We calculate the mean nearest-neighbour distance and effective hole mass of 6 crystals that contain sodium. We use PBEsol+D3(BJ) and run the calculations in SIESTA 5.4.2. The table below shows the results.

| crystal | mean nearest-neighbour distance (Å) | hole mass (mₑ) |
|---|---|---|
| Na5Li3Te4 (P-43m) | 2.95 | 0.57 |
| NaCdHBr2 (Pmmm) | 2.50 | 0.74 |
| NaZnHBr2 (Pmmm) | 2.38 | 0.76 |
| NaMgHBr2 (Pmmm) | 2.45 | 1.06 |
| Na4SnO3 (Cc) | 2.17 | 2.02 |
| Cs2NaBiF6 (Fm-3m) | 2.44 | 5.46 |

Cs2NaBiF6 has the largest effective hole mass in the table, at 5.46 mₑ. Na5Li3Te4 has the smallest, at 0.57 mₑ. The table shows a trend. The effective hole mass is usually smaller in crystals whose mean nearest-neighbour distance is larger. An exception is NaMgHBr2 against NaZnHBr2: NaMgHBr2 has the larger mean nearest-neighbour distance of the two (2.45 Å against 2.38 Å), yet its effective hole mass of 1.06 mₑ is larger than that of NaZnHBr2 (0.76 mₑ).